**A table of volume per atom and band gap for crystals of space group Cmce**

For 11 crystals of space group Cmce, the volume per atom and band gap were calculated with r2SCAN+rVV10 in VASP, and the table gathers the results.

| crystal | volume per atom (Å³) | band gap (eV) |
|---|---|---|
| PbBr2 | 36.04 | 2.84 |
| Te2C | 33.65 | 0.57 |
| Br | 30.51 | 1.61 |
| In | 28.42 | 0.00 |
| Se2C | 28.34 | 2.02 |
| Ag2Te | 23.45 | 0.00 |
| Ga | 18.86 | 0.00 |
| SnO | 17.44 | 1.57 |
| GeO | 14.61 | 2.07 |
| CO2 | 13.08 | 7.16 |
| CuO | 9.92 | 0.00 |

CuO has the smallest volume per atom in the set, 9.92 Å³, while that of PbBr2 is the largest, at 36.04 Å³. Knowing the band gap of a crystal here says little about its volume per atom. Among the 4 crystals that contain oxygen, the mean volume per atom is 13.76 Å³, compared with 28.47 Å³ among the others.